## Table of mean nearest-neighbour distance and density for crystals that contain germanium

The following 17 crystals that contain germanium are shown with mean nearest-neighbour distance and density. The calculations used GFN1-xTB and were run in tblite 0.8.0. The mean atomic mass comes from the chemical formula, not from the calculations.

| crystal | structure | mean nearest-neighbour distance (Å) | density (g/cm³) | mean atomic mass (u) |
|---|---|---|---|---|
| SiGe | Pmma | 2.445 | 3.6 | 50 |
| SiGe4C5 | Cm | 1.869 | 5.0 | 38 |
| Ge5Sn3 | R3m | 2.553 | 5.4 | 90 |
| SiGe | P3m1 | 2.457 | 3.6 | 50 |
| Si5Ge2C | R3m | 2.262 | 3.1 | 37 |
| Ge5Sn | P2_1 | 2.497 | 5.9 | 80 |
| Si6Ge3Pb2C5 | P3m1 | 2.094 | 5.4 | 54 |
| Ge3Sn | Pmn2_1 | 2.498 | 5.4 | 84 |
| Si4Ge2SnC | Cm | 2.224 | 4.0 | 49 |
| Ge3Sn | P-3m1 | 2.501 | 5.3 | 84 |
| Si5GeC4 | Cm | 1.898 | 3.3 | 26 |
| Si4GeSn5 | R3m | 2.557 | 4.7 | 78 |
| Ge5C3 | P-43m | 2.127 | 5.4 | 50 |
| SiGeSn | Imma | 2.505 | 4.6 | 73 |
| Ge7Sn3 | Cm | 2.526 | 5.4 | 86 |
| SiGe2 | P-6m2 | 2.473 | 4.1 | 58 |
| Ge9Pb | R3m | 2.516 | 5.5 | 86 |

Most pairs of crystals follow one pattern. The one with the higher density also has the higher mean atomic mass. Ge5C3 and Si4GeSn5 go against this. The density of Ge5C3 is higher, 5.4 g/cm³ against 4.7 g/cm³. Yet its mean atomic mass is lower, 50 u against 78 u.

Although its atoms are heavier, Si4GeSn5 is less dense than Ge5C3. The volume per atom decides this. It is 27.428 Å³ for Si4GeSn5 and 15.310 Å³ for Ge5C3. Density equals mean atomic mass over volume per atom. Crystals that contain silicon, 10 of them, have a mean density of 4.1 g/cm³. The remaining ones have a mean of 5.5 g/cm³. The density is highest for Ge5Sn (5.9 g/cm³) and lowest for Si5Ge2C (3.1 g/cm³). Si6Ge3Pb2C5 and Ge3Sn (P-3m1) have nearly the same density, 5.4 g/cm³ and 5.3 g/cm³. Their mean atomic mass differs clearly, 54 u against 84 u.